# Computed density and mean nearest-neighbour distance of crystals of space group P-3m1 that contain oxygen

Calculations with MACE-MPA-0 in MACE supplied the density and mean nearest-neighbour distance of the 10 crystals of space group P-3m1 that contain oxygen shown in the table. The column for mean atomic mass reflects only the formula of each crystal, not any calculated property.

| crystal | density (g/cm³) | mean nearest-neighbour distance (Å) | mean atomic mass (u) |
|---|---|---|---|
| Ti4In2SiO | 6.0 | 2.4610 | 58.15 |
| LiTiO2 | 3.8 | 2.0947 | 21.70 |
| LuScAl2O6 | 5.6 | 1.9333 | 36.99 |
| ScAl3O6 | 3.7 | 1.9090 | 22.19 |
| TiGeO4 | 2.2 | 1.7650 | 30.75 |
| BaSrMn2O6 | 5.2 | 2.1061 | 43.08 |
| MgHfAl2O6 | 5.5 | 1.9091 | 35.28 |
| YbLaAl2O6 | 6.0 | 1.9593 | 46.19 |
| Ba2MnSnO6 | 5.8 | 2.1549 | 54.43 |
| SrCa3Nb2O9 | 3.8 | 2.1141 | 35.84 |

On the whole, the mean atomic mass increases with the mean nearest-neighbour distance, though the trend admits exceptions. One departure from the trend concerns LiTiO2 and MgHfAl2O6. The mean nearest-neighbour distance is 2.0947 Å for LiTiO2 and 1.9091 Å for MgHfAl2O6, while the mean atomic mass is 21.70 u and 35.28 u respectively, so the mean atomic mass of LiTiO2 is lower.

The tendency is also broken by SrCa3Nb2O9 and YbLaAl2O6, since the larger mean nearest-neighbour distance belongs to SrCa3Nb2O9 (2.1141 Å, against 1.9593 Å for YbLaAl2O6) while SrCa3Nb2O9 has the lower mean atomic mass (35.84 u, against 46.19 u). Although their mean nearest-neighbour distance is almost equal (1.9333 Å for LuScAl2O6, 1.9090 Å for ScAl3O6), the two crystals differ markedly in mean atomic mass, with 36.99 u and 22.19 u. Of all entries, the largest mean nearest-neighbour distance belongs to Ti4In2SiO (2.4610 Å) and the smallest mean nearest-neighbour distance to TiGeO4 (1.7650 Å).